# Distance to the site's neighbours, density of states near the Fermi level and change in volume per atom of point defects in crystals that contain tungsten: calculated values

For 6 point defects in crystals that contain tungsten, the distance to the site's neighbours, density of states near the Fermi level and change in volume per atom given here were obtained from calculations with PBE+D3(BJ), performed in the unnamed code.

```json
[
  {"crystal": "VWS4", "crystal structure": "P-6m2", "defect": "Nb-doped, cell of 24 atoms", "mean distance to neighbours (Å)": 2.44, "DOS within 0.4 eV of the Fermi level (states/eV per atom)": 0.40, "change in volume (%)": 1.0},
  {"crystal": "NbWSe4", "crystal structure": "P-6m2", "defect": "6.25% Cl", "mean distance to neighbours (Å)": 2.48, "DOS within 0.4 eV of the Fermi level (states/eV per atom)": 0.38, "change in volume (%)": -1.7},
  {"crystal": "NbWS4", "crystal structure": "P-6m2", "defect": "11.1% Ta", "mean distance to neighbours (Å)": 2.44, "DOS within 0.4 eV of the Fermi level (states/eV per atom)": 0.35, "change in volume (%)": 0.1},
  {"crystal": "TaW2MoS8", "crystal structure": "Pmm2", "defect": "25% Nb", "mean distance to neighbours (Å)": 2.44, "DOS within 0.4 eV of the Fermi level (states/eV per atom)": 0.34, "change in volume (%)": 0.9},
  {"crystal": "WMoTe4", "crystal structure": "P2_1/m", "defect": "3.12% P", "mean distance to neighbours (Å)": 2.47, "DOS within 0.4 eV of the Fermi level (states/eV per atom)": 0.33, "change in volume (%)": -0.4},
  {"crystal": "TaW3Te2S6", "crystal structure": "P3m1", "defect": "Cl-doped, cell of 36 atoms", "mean distance to neighbours (Å)": 2.47, "DOS within 0.4 eV of the Fermi level (states/eV per atom)": 0.16, "change in volume (%)": -0.1}
]
```

A larger distance to the site's neighbours is, for the most part, accompanied by a smaller change in volume per atom.